The volume per atom and density shown here were obtained from MACE-MPA-0 calculations in MACE for 9 crystals of 5 elements. The mean atomic mass was not calculated in the runs. It was worked out from the chemical formula.

| crystal | structure | mean atomic mass (u) | volume per atom (Å³) | density (g/cm³) |
|---|---|---|---|---|
| KCaZrNbO6 | F-43m | 36 | 13.87 | 4.3 |
| Si4Ge3Sn3PbC5 | Pm | 60 | 17.46 | 5.7 |
| LuYScAlO6 | R3 | 43 | 12.11 | 5.9 |
| Y2Sc2Ga2InN7 | Imm2 | 44 | 12.21 | 6.0 |
| GaCuHg2Se3S | Cc | 100 | 25.56 | 6.5 |
| BaSr3Ta2In2O12 | I4mm | 59 | 14.39 | 6.8 |
| CaFePbBiO6 | F-43m | 61 | 13.77 | 7.3 |
| CaHfSnPbO6 | Pmm2 | 64 | 14.13 | 7.5 |
| Ta4W4SiCN4 | C222 | 111 | 12.30 | 15.0 |

At the top end, the density of Ta4W4SiCN4 was 15.0 g/cm³. At the bottom end was KCaZrNbO6, with a density of 4.3 g/cm³. Crystals with a higher mean atomic mass tended to have a higher density as well.

The trend was broken by Si4Ge3Sn3PbC5 and Y2Sc2Ga2InN7: although the mean atomic mass of Si4Ge3Sn3PbC5 (60 u) was higher than that of Y2Sc2Ga2InN7 (44 u), its density (5.7 g/cm³) was lower than that of Y2Sc2Ga2InN7 (6.0 g/cm³). Even with heavier atoms, Si4Ge3Sn3PbC5 ended up less dense than Y2Sc2Ga2InN7. The reason was the volume per atom, which was 17.46 Å³ for Si4Ge3Sn3PbC5 and only 12.21 Å³ for Y2Sc2Ga2InN7. A second departure from the tendency appeared for GaCuHg2Se3S against CaFePbBiO6. The higher mean atomic mass belonged to GaCuHg2Se3S (100 u, compared with 61 u for CaFePbBiO6), but the density we calculated for GaCuHg2Se3S (6.5 g/cm³) is lower than that for CaFePbBiO6 (7.3 g/cm³). The atoms of GaCuHg2Se3S took up more room than those of CaFePbBiO6 (25.56 Å³ against 13.77 Å³ per atom), which made GaCuHg2Se3S less dense even though its atoms were heavier.